## Films with (110) faces that contain boron: surface energy and work function

This data set contains 10 films with (110) faces that contain boron. For each, VASP 6.6.1 with r2SCAN provides the calculated surface energy and work function.

```json
[
  {"crystal": "CaB6(110)", "crystal structure": "Pm-3m", "film": "14.7 Å", "surface energy (J/m²)": 3.140, "work function (eV)": 5.162},
  {"crystal": "AlRe2B2(110)", "crystal structure": "Cmmm", "film": "5.9 Å", "surface energy (J/m²)": 3.040, "work function (eV)": 4.834},
  {"crystal": "SrB6(110)", "crystal structure": "Pm-3m", "film": "11.9 Å", "surface energy (J/m²)": 3.039, "work function (eV)": 4.882},
  {"crystal": "CrB(110)", "crystal structure": "I4_1/amd", "film": "4.1 Å", "surface energy (J/m²)": 3.020, "work function (eV)": 5.058},
  {"crystal": "LaB6(110)", "crystal structure": "Pm-3m", "film": "5.8 Å", "surface energy (J/m²)": 2.925, "work function (eV)": 4.878},
  {"crystal": "WB(110)", "crystal structure": "I4_1/amd", "film": "5.5 Å", "surface energy (J/m²)": 2.638, "work function (eV)": 4.710},
  {"crystal": "HfTaB2(110)", "crystal structure": "P4/mmm", "film": "4.7 Å", "surface energy (J/m²)": 2.277, "work function (eV)": 4.891},
  {"crystal": "BSi2As(110)", "crystal structure": "I-42d", "film": "5.4 Å", "surface energy (J/m²)": 1.638, "work function (eV)": 4.644},
  {"crystal": "BAs(110)", "crystal structure": "zinc blende", "film": "5.1 Å", "surface energy (J/m²)": 1.633, "work function (eV)": 5.703},
  {"crystal": "BSb(110)", "crystal structure": "zinc blende", "film": "5.5 Å", "surface energy (J/m²)": 1.322, "work function (eV)": 5.255}
]
```

The table's highest surface energy belongs to CaB6(110) (3.140 J/m²), its lowest to BSb(110) (1.322 J/m²). Across these crystals, the surface energy and the work function do not relate in any obvious pattern. BSi2As(110) and BAs(110) have nearly the same surface energy (1.638 J/m² and 1.633 J/m²) but clearly different work functions (4.644 eV and 5.703 eV).